### Band gap and mean nearest-neighbour distance in crystals of two elements

I ran rVV10 calculations in the unnamed code on 18 crystals of two elements to get their band gap and mean nearest-neighbour distance. The table gives the results.

| crystal | structure | band gap (eV) | mean nearest-neighbour distance (Å) |
|---|---|---|---|
| GeTe | R3m | 0.64 | 2.873 |
| Ti3Te4 | R-3m | 0.00 | 2.751 |
| SnSe2 | I4/mcm | 0.00 | 2.686 |
| SnS2 | CdI2 type | 0.99 | 2.624 |
| GeSe | Pnma | 0.80 | 2.616 |
| ZrS2 | CdI2 type | 0.81 | 2.588 |
| WS2 | R3m | 0.96 | 2.440 |
| VS2 | P6_3mc | 0.00 | 2.373 |
| W2N3 | P6_3/mmc | 0.00 | 2.073 |
| NbF4 | I4/mmm | 0.00 | 1.963 |
| Te2C | Cmce | 0.27 | 1.935 |
| Te2C | Pbcn | 0.55 | 1.930 |
| Te2C | Pa-3 | 1.05 | 1.930 |
| Se2C | R-3c | 1.82 | 1.714 |
| CS2 | R-3c | 2.61 | 1.564 |
| BN | P-6m2 | 4.29 | 1.453 |
| CF4 | C2/c | 9.01 | 1.345 |
| H4C5 | P2_1/c | 2.93 | 1.127 |

Where the band gap is larger, the mean nearest-neighbour distance tends to be smaller, with some exceptions. An exception I find is SnS2, whose band gap (0.99 eV) is larger than that of NbF4 (0.00 eV) while its mean nearest-neighbour distance (2.624 Å) is larger than that of NbF4 (1.963 Å). GeTe and VS2 are another exception: GeTe has the larger band gap (0.64 eV against 0.00 eV), yet its mean nearest-neighbour distance is larger (2.873 Å against 2.373 Å).